The table below lists the gap between filled and empty levels and change in volume per atom of 19 iron-doped crystals, calculated with r2SCAN in the unnamed plane-wave code.

| crystal | crystal structure | defect | gap between filled and empty levels (eV) | change in volume (%) |
|---|---|---|---|---|
| BaSnO3 | cubic perovskite | Fe-doped, cell of 40 atoms | 0.00 | −1.44 |
| BaSc2Se4O12 | P-1 | Fe-doped, cell of 38 atoms | 1.69 | −0.53 |
| LiO | P6_3/mmc | Fe-doped, cell of 72 atoms | 0.00 | 0.68 |
| Li2TiF6 | P4_2/mnm | Fe-doped, cell of 36 atoms | 0.43 | −0.34 |
| Al3Ga4As5P2 | R3m | Fe-doped, cell of 42 atoms | 0.12 | −0.05 |
| InP | zinc blende | Fe-doped, cell of 32 atoms | 0.58 | −1.63 |
| BN | wurtzite | Fe-doped, cell of 72 atoms | 1.20 | 2.46 |
| BaSi2 | Pnma | Fe-doped, cell of 48 atoms | 0.46 | −0.09 |
| RhP2 | P2_1/c | Fe-doped, cell of 36 atoms | 0.00 | −1.16 |
| Al4C3 | R-3m | Fe-doped, cell of 49 atoms | 0.51 | 0.10 |
| GaN | zinc blende | Fe-doped, cell of 32 atoms | 1.82 | 0.21 |
| MgCrF6 | R-3 | Fe-doped, cell of 32 atoms | 0.00 | −0.13 |
| ZnCu2SiTe4 | I-42m | Fe-doped, cell of 32 atoms | 0.00 | −0.03 |
| Ga2O3 | C2/m | Fe-doped, cell of 40 atoms | 2.11 | 0.46 |
| Ta2O5 | Cmmm | Fe-doped, cell of 28 atoms | 0.55 | −2.93 |
| Si | Cmcm | Fe-doped, cell of 36 atoms | 0.36 | −0.66 |
| Al2SiGeO7 | Cm | Fe-doped, cell of 44 atoms | 0.75 | 1.25 |
| AlCuO2 | P6_3/mmc | Fe-doped, cell of 32 atoms | 0.00 | 0.16 |
| Ge | P6_3/mmc | Fe-doped, cell of 48 atoms | 0.50 | −0.72 |

The smallest change in volume per atom is obtained for Fe-doped Ta2O5 (−2.93 %) and the largest change in volume per atom for Fe-doped BN (2.46 %). When gap between filled and empty levels is compared with change in volume per atom, no clear pattern is found for these crystals.